**Crystals that contain aluminium: density, volume per atom and formation energy**

The table lists the density, volume per atom and formation energy of 16 crystals that contain aluminium. All values were calculated with SCAN in VASP.

\begin{tabular}{lrrrr}
\hline
crystal & structure & density (g/cm³) & volume per atom (Å³) & formation energy (eV/atom) \\
\hline
Ta2AlC & R3m & 11.820 & 14.1 & -0.5432 \\
Hf2Al3Rh & R-3m & 9.153 & 16.4 & -0.7703 \\
AlRh & CsCl type & 8.300 & 13.0 & -1.3248 \\
LuYAl2O6 & R32 & 6.970 & 9.9 & -3.7188 \\
Al3CoNiRu & P3m1 & 6.950 & 11.9 & -0.7935 \\
Sc2AlBiO6 & R3 & 6.071 & 11.5 & -3.0538 \\
SrAl2SnO6 & I-42m & 5.769 & 10.3 & -2.7725 \\
Al3Ga2In3N8 & Pm & 5.661 & 12.4 & -0.7577 \\
YAlO3 & R-3c & 5.421 & 10.0 & -3.7279 \\
AlGaInSb3 & P3m1 & 5.170 & 30.9 & -0.1633 \\
Al2CdSe4 & spinel & 5.026 & 22.8 & -0.8868 \\
SrTiAl2O6 & I-42m & 4.814 & 9.8 & -3.1684 \\
Al3BiSbP & P3m1 & 4.534 & 27.0 & -0.1994 \\
AlN & rock salt & 4.168 & 8.2 & -1.5500 \\
TiAl & CsCl type & 3.915 & 15.9 & -0.3110 \\
Al6As3P2N & P31m & 3.310 & 19.3 & -0.7038 \\
\hline
\end{tabular}

Ta2AlC has the highest density in the table, 11.820 g/cm³. Al6As3P2N has the lowest, 3.310 g/cm³. In this set, the formation energy does not follow the density in any clear way. The density of LuYAl2O6 (6.970 g/cm³) is close to that of Al3CoNiRu (6.950 g/cm³). The formation energy is not. It is -3.7188 eV/atom for LuYAl2O6 and -0.7935 eV/atom for Al3CoNiRu.

The calculations say nothing about whether these crystals can be made. Some of them exist only on paper.